The table below gives formation energy, density of states near the Fermi level, mean nearest-neighbour distance and minimum optical phonon frequency for 12 crystals of two elements, calculated with BLYP using SIESTA 5.4.2.

| crystal | structure | formation energy (eV/atom) | DOS within 0.2 eV of the Fermi level (states/eV per atom) | mean nearest-neighbour distance (Å) | min. optical phonon at Γ (cm⁻¹) |
|---|---|---|---|---|---|
| WC | WC type | -0.230 | 0.16 | 2.2349 | 508.86 |
| MoC | WC type | -0.215 | 0.23 | 2.2298 | 472.86 |
| MoN | WC type | -0.449 | 0.61 | 2.2204 | 429.78 |
| NbRe | Cmmm | -0.161 | 0.64 | 2.7942 | 126.61 |
| NbW | Cmmm | -0.055 | 0.65 | 2.8337 | 156.47 |
| NbMo | Cmmm | -0.085 | 0.67 | 2.8176 | 170.07 |
| Ta2Rh | I4/mcm | -0.307 | 0.82 | 2.7102 | 74.90 |
| TaC | WC type | -0.325 | 0.85 | 2.3011 | 436.53 |
| Hf2Rh | I4/mcm | -0.608 | 1.29 | 2.8114 | 70.17 |
| CoRu | NiAs type | 0.182 | 1.46 | 2.6061 | 110.43 |
| Ti3Au | Cu3Au type | -0.223 | 1.79 | 2.9151 | 121.20 |
| Ti3Ag | Cu3Au type | 0.091 | 1.90 | 2.9289 | 130.94 |

As a rule, the density of states near the Fermi level is lower where the minimum optical phonon frequency is higher. This is a tendency, not a strict law. Compare TaC with NbRe. Although TaC has the higher minimum optical phonon frequency (436.53 cm⁻¹, against 126.61 cm⁻¹), its density of states near the Fermi level of 0.85 states/eV per atom is higher than the 0.64 states/eV per atom of NbRe. Compare Ti3Ag with Ta2Rh as well: Ti3Ag has the higher minimum optical phonon frequency of the two, 130.94 cm⁻¹ against 74.90 cm⁻¹, and still its density of states near the Fermi level, 1.90 states/eV per atom, is higher than the 0.82 states/eV per atom found for Ta2Rh. The highest minimum optical phonon frequency here is that of WC, 508.86 cm⁻¹, and the lowest is that of Hf2Rh, 70.17 cm⁻¹.